**A table of elastic constant C44, maximum zone-centre phonon frequency without LO shift and elastic constant C33 for crystals of three elements**

Each row of the table is one of 8 crystals of three elements. The elastic constant C44, maximum zone-centre phonon frequency without LO shift and elastic constant C33 are given for each. The calculations used PBEsol and were run in the unnamed plane-wave code.

| crystal | structure | C44 (GPa) | max. phonon at Γ, no LO shift (cm⁻¹) | C33 (GPa) |
|---|---|---|---|---|
| TaMoN2 | P-6m2 | 160.3 | 588.1 | 770.11 |
| Al4PN3 | P3m1 | 63.3 | 750.0 | 278.60 |
| AlCuPt2 | I4/mmm | 102.9 | 289.1 | 267.71 |
| GaIn6P7 | R3 | 30.4 | 346.7 | 130.45 |
| Li2HfF6 | P-31m | 46.5 | 580.1 | 118.24 |
| In3AsN2 | I-4m2 | 35.6 | 476.3 | 109.32 |
| In3AsP2 | I-4m2 | 39.9 | 315.2 | 88.32 |
| KLuTe2 | R-3m | 20.9 | 146.9 | 50.51 |

In this set, Al4PN3 has the highest maximum zone-centre phonon frequency without LO shift: 750.0 cm⁻¹. KLuTe2 lies at the other end, with 146.9 cm⁻¹. There is a trend here. As the maximum zone-centre phonon frequency without LO shift goes up, the elastic constant C33 tends to go up too. Expect some exceptions. Not every pair follows the trend. For In3AsN2 the maximum zone-centre phonon frequency without LO shift is 476.3 cm⁻¹ and the elastic constant C33 is 109.32 GPa. For AlCuPt2 they are 289.1 cm⁻¹ and 267.71 GPa. So In3AsN2 has the higher maximum zone-centre phonon frequency without LO shift, but its elastic constant C33 is lower. Split the table in two. The 3 crystals that contain nitrogen have a mean maximum zone-centre phonon frequency without LO shift of 604.8 cm⁻¹. The others have a mean of 335.6 cm⁻¹.